### Computed work function and density of states near the Fermi level for a set of films with (001) faces

The table lists the work function and density of states near the Fermi level of 10 films with (001) faces, calculated with PBE+SOC in GPAW. The crystal structures were relaxed beforehand with PBE.

```json
[
  {"crystal": "LaAs(001)", "crystal structure": "rock salt", "film": "6.2 Å", "work function (eV)": 3.54, "DOS within 0.2 eV of the Fermi level (states/eV per atom)": 0.1},
  {"crystal": "HfC(001)", "crystal structure": "rock salt", "film": "9.3 Å", "work function (eV)": 3.96, "DOS within 0.2 eV of the Fermi level (states/eV per atom)": 0.2},
  {"crystal": "TaB(001)", "crystal structure": "rock salt", "film": "11.5 Å", "work function (eV)": 4.90, "DOS within 0.2 eV of the Fermi level (states/eV per atom)": 0.2},
  {"crystal": "Au(001)", "crystal structure": "–", "film": "12 Å, Au at the surface", "work function (eV)": 4.80, "DOS within 0.2 eV of the Fermi level (states/eV per atom)": 0.3},
  {"crystal": "Co2PtIrSi4(001)", "crystal structure": "–", "film": "9 Å, Pt at the surface", "work function (eV)": 4.75, "DOS within 0.2 eV of the Fermi level (states/eV per atom)": 0.4},
  {"crystal": "LaSe(001)", "crystal structure": "rock salt", "film": "18.3 Å", "work function (eV)": 2.42, "DOS within 0.2 eV of the Fermi level (states/eV per atom)": 0.6},
  {"crystal": "LaTe(001)", "crystal structure": "rock salt", "film": "13.0 Å", "work function (eV)": 2.95, "DOS within 0.2 eV of the Fermi level (states/eV per atom)": 0.8},
  {"crystal": "HfSi(001)", "crystal structure": "Pnma", "film": "5.2 Å", "work function (eV)": 4.16, "DOS within 0.2 eV of the Fermi level (states/eV per atom)": 0.9},
  {"crystal": "Ta2Au5(001)", "crystal structure": "–", "film": "12 Å, Ta at the surface", "work function (eV)": 4.76, "DOS within 0.2 eV of the Fermi level (states/eV per atom)": 1.2},
  {"crystal": "PtRh2(001)", "crystal structure": "–", "film": "12 Å, Pt at the surface", "work function (eV)": 5.47, "DOS within 0.2 eV of the Fermi level (states/eV per atom)": 1.6}
]
```

No clear trend links the work function to the density of states near the Fermi level among these crystals. Among the 3 crystals that contain lanthanum, the work function averages 2.97 eV. Among the remaining crystals it averages 4.69 eV.